### Calculated surface energy and density of states near the Fermi level for films with (0001) faces

Here are 16 films with (0001) faces with their surface energy and density of states near the Fermi level. The values were calculated with r2SCAN, using GPAW 26.7.0.

```
crystal,crystal structure,film,surface energy (J/m²),DOS within 0.2 eV of the Fermi level (states/eV per atom)
Ti3Sn(0001),P6_3/mmc,7.0 Å,1.766,1.67
Ti3Pb(0001),P6_3/mmc,9.5 Å,1.513,1.43
Hf(0001),hcp,10.0 Å,1.932,1.25
ScCd3(0001),P6_3/mmc,4.8 Å,0.887,1.10
AlRh3(0001),P6_3/mmc,8.6 Å,1.952,1.09
NbMo3(0001),R-3m,5.5 Å,3.148,1.02
Ni3S2(0001),R32,7.0 Å,1.419,0.98
TaGe2(0001),P6_222,6.7 Å,1.944,0.84
ScSn3(0001),P6_3/mmc,11.3 Å,0.400,0.68
In(0001),hcp,13.2 Å,0.396,0.48
BaPb3(0001),R-3m,22.9 Å,0.364,0.45
Ga(0001),R-3m,6.1 Å,0.598,0.41
Ga2InAu2(0001),P6_3/mmc,6.4 Å,0.752,0.33
AgAu2(0001),CdI2 type,7.0 Å,0.751,0.28
Ag2Au7(0001),P-31m,14.2 Å,0.783,0.27
Sb(0001),R-3m,18.4 Å,0.157,0.09
```

There is a tendency for a higher density of states near the Fermi level to go with a higher surface energy. It is a tendency, not a strict rule. The tendency does not hold for In(0001) and Ag2Au7(0001). Although In(0001) has a higher density of states near the Fermi level (0.48 states/eV per atom against 0.27 states/eV per atom), its surface energy (0.396 J/m²) is lower than that of Ag2Au7(0001) (0.783 J/m²). The same kind of exception shows up for Ti3Sn(0001) and NbMo3(0001). Going by density of states near the Fermi level, Ti3Sn(0001) is ahead with 1.67 states/eV per atom to 1.02 states/eV per atom, and still its surface energy of 1.766 J/m² is lower than the 3.148 J/m² we get for NbMo3(0001). If you separate out the 3 crystals that contain gold, their mean density of states near the Fermi level is 0.29 states/eV per atom, compared with 0.88 states/eV per atom for the rest. Ti3Sn(0001) has the highest density of states near the Fermi level in the table, at 1.67 states/eV per atom. The lowest density of states near the Fermi level belongs to Sb(0001), at 0.09 states/eV per atom.